## Table of effective hole mass, formation energy, mean nearest-neighbour distance and minimum direct gap for crystals of space group P3m1

The effective hole mass, formation energy, mean nearest-neighbour distance and minimum direct gap given here for 11 crystals of space group P3m1 came from PBEsol calculations run in VASP.

```
crystal     hole mass (mₑ)  formation energy (eV/atom)  mean nearest-neighbour distance (Å)  minimum direct gap (eV)
Al2BSbP2              0.27                       -0.23                                 2.22                      1.4
Al4SbAs2P             0.27                       -0.34                                 2.46                      0.5
Al5In3P8              0.35                       -0.41                                 2.41                      1.3
Sc2Ga3BiN6            0.52                       -0.58                                 2.20                      1.6
Zn6Te2SeS3            0.28                       -0.59                                 2.39                      0.3
Li3Ag3I5Br            0.69                       -0.85                                 2.94                      1.5
Sc2AlGa3N6            0.69                       -0.98                                 2.12                      1.8
ScAl2Ga3N6            0.82                       -1.06                                 1.93                      2.6
Sc4AlBN6              2.32                       -1.36                                 1.91                      2.2
Y2Sc3InN6             0.41                       -1.61                                 2.30                      1.1
ScBi3O6               0.68                       -1.74                                 2.28                      1.6
```

Where the minimum direct gap was larger, the mean nearest-neighbour distance was mostly smaller. An example that did not follow was Li3Ag3I5Br against Zn6Te2SeS3. The minimum direct gap was 1.5 eV for Li3Ag3I5Br and 0.3 eV for Zn6Te2SeS3, yet the mean nearest-neighbour distance of Li3Ag3I5Br (2.94 Å) was larger than that of Zn6Te2SeS3 (2.39 Å). Li3Ag3I5Br came out with the largest mean nearest-neighbour distance (2.94 Å), while Sc4AlBN6 had the smallest (1.91 Å).